The table below lists maximum shift of a host atom and defect formation energy for 9 barium vacancies. All values are calculated, using PET-MAD-S 1.6 in UPET.

| crystal | crystal structure | defect | max. shift of a host atom (Å) | defect formation energy (eV) |
|---|---|---|---|---|
| BaMoO3 | cubic perovskite | Ba vacancy, cell of 34 atoms | 0.06 | 4.0 |
| BaCuAs | P6_3/mmc | Ba vacancy, cell of 23 atoms | 0.08 | 3.8 |
| BaRu2As2 | I4/mmm | Ba vacancy, cell of 24 atoms | 0.12 | 3.5 |
| BaNbO3 | cubic perovskite | Ba vacancy, cell of 39 atoms | 0.05 | 2.9 |
| BaAlGe | P-6m2 | Ba vacancy, cell of 23 atoms | 0.12 | 2.7 |
| BaSrSi4 | P2/m | Ba vacancy, cell of 23 atoms | 0.09 | 2.2 |
| Ba3Au2 | R-3 | Ba vacancy (4-fold site), cell of 29 atoms | 0.53 | 1.5 |
| Ba3C | P6_3/mcm | Ba vacancy, cell of 23 atoms | 0.41 | 1.4 |
| BaHg | CsCl type | Ba vacancy, cell of 31 atoms | 0.15 | 0.8 |

Of all these crystals, the Ba vacancy in Ba3Au2 has the largest maximum shift of a host atom and the Ba vacancy in BaNbO3 the smallest. The values are 0.53 Å and 0.05 Å. There is a rough inverse trend. A larger maximum shift of a host atom mostly comes with a lower defect formation energy. The Ba vacancy in BaNbO3 and the Ba vacancy in BaCuAs are a counterexample. With 0.08 Å against 0.05 Å, the Ba vacancy in BaCuAs has the larger maximum shift of a host atom. But its defect formation energy is higher: 3.8 eV, against 2.9 eV for the Ba vacancy in BaNbO3. All defects here are neutral, and the energies refer to exchange of atoms with the pure elements.